### Calculation of mean nearest-neighbour distance and minimum direct gap for crystals that contain aluminium

For 12 crystals that contain aluminium, the mean nearest-neighbour distance and minimum direct gap were calculated with AM05 using VASP, and the values are given below. The mean atomic mass in the table is not a result of the calculations but follows from the formula.

```json
[
  {"crystal": "AlBN2 (P-4m2)", "mean nearest-neighbour distance (Å)": 1.69, "mean atomic mass (u)": 16, "minimum direct gap (eV)": 2.9},
  {"crystal": "LiAlS2 (I-42d)", "mean nearest-neighbour distance (Å)": 2.31, "mean atomic mass (u)": 25, "minimum direct gap (eV)": 3.5},
  {"crystal": "ScAlN2 (P-4m2)", "mean nearest-neighbour distance (Å)": 1.97, "mean atomic mass (u)": 25, "minimum direct gap (eV)": 2.9},
  {"crystal": "ScAl2GaN4 (P4/mmm)", "mean nearest-neighbour distance (Å)": 2.04, "mean atomic mass (u)": 28, "minimum direct gap (eV)": 0.7},
  {"crystal": "AlGa2InO6 (R3)", "mean nearest-neighbour distance (Å)": 1.94, "mean atomic mass (u)": 38, "minimum direct gap (eV)": 2.9},
  {"crystal": "LuYAl2O6 (P4/mmm)", "mean nearest-neighbour distance (Å)": 1.98, "mean atomic mass (u)": 41, "minimum direct gap (eV)": 3.6},
  {"crystal": "ScAlIn2N4 (Cm)", "mean nearest-neighbour distance (Å)": 2.01, "mean atomic mass (u)": 45, "minimum direct gap (eV)": 1.5},
  {"crystal": "TaAlGe2O6 (Fm-3m)", "mean nearest-neighbour distance (Å)": 2.04, "mean atomic mass (u)": 45, "minimum direct gap (eV)": 2.0},
  {"crystal": "AlBAs2 (R3m)", "mean nearest-neighbour distance (Å)": 2.18, "mean atomic mass (u)": 47, "minimum direct gap (eV)": 0.6},
  {"crystal": "Sr2TaAlO6 (Fm-3m)", "mean nearest-neighbour distance (Å)": 2.09, "mean atomic mass (u)": 48, "minimum direct gap (eV)": 3.6},
  {"crystal": "Al2SbP (R3m)", "mean nearest-neighbour distance (Å)": 2.45, "mean atomic mass (u)": 52, "minimum direct gap (eV)": 0.4},
  {"crystal": "Al4CdAs4Te (R3m)", "mean nearest-neighbour distance (Å)": 2.50, "mean atomic mass (u)": 65, "minimum direct gap (eV)": 0.8}
]
```

Of all entries, Al4CdAs4Te has the largest mean nearest-neighbour distance, at 2.50 Å, while AlBN2 has the smallest, at 1.69 Å. Crystals with a larger mean nearest-neighbour distance tend to have a higher mean atomic mass as well. One exception is given by LiAlS2, whose mean nearest-neighbour distance (2.31 Å) is larger than that of ScAlIn2N4 (2.01 Å) while its mean atomic mass (25 u) is lower than that of ScAlIn2N4 (45 u).